## Results for point defects in crystals that contain tungsten: change in volume per atom and distance to the site's neighbours

The table lists change in volume per atom and distance to the site's neighbours for 8 point defects in crystals that contain tungsten. We compute all values with SevenNet-l3i5 in SevenNet.

| crystal | crystal structure | defect | change in volume (%) | mean distance to neighbours (Å) |
|---|---|---|---|---|
| WO3 | P6/mmm | 11.1% Ta | 0.840 | 1.977 |
| VWC2 | Pmm2 | 25% B | 3.013 | 2.197 |
| Ta2WMoN4 | P-6m2 | Pb-doped, cell of 32 atoms | 1.627 | 2.448 |
| TaCo6W | P-6m2 | 16.7% Ni | 0.234 | 2.552 |
| WSi2 | P6_222 | 16.7% As | 2.934 | 2.675 |
| W5Mo2 | I4/mmm | 25% Nb | 0.957 | 2.782 |
| WMo7N8 | P-6m2 | 14.3% Bi | 8.649 | 2.814 |
| Nb3W | Fm-3m | Ta-doped, cell of 32 atoms | 0.617 | 2.874 |

We find no clear link between the distance to the site's neighbours and the change in volume per atom for these crystals. The change in volume per atom is largest for WMo7N8 with 14.3% Bi (8.649 %) and smallest for TaCo6W with 16.7% Ni (0.234 %). A close match in distance to the site's neighbours (2.782 Å for W5Mo2 with 25% Nb, 2.814 Å for WMo7N8 with 14.3% Bi) goes with a clear difference in change in volume per atom (0.957 % against 8.649 %).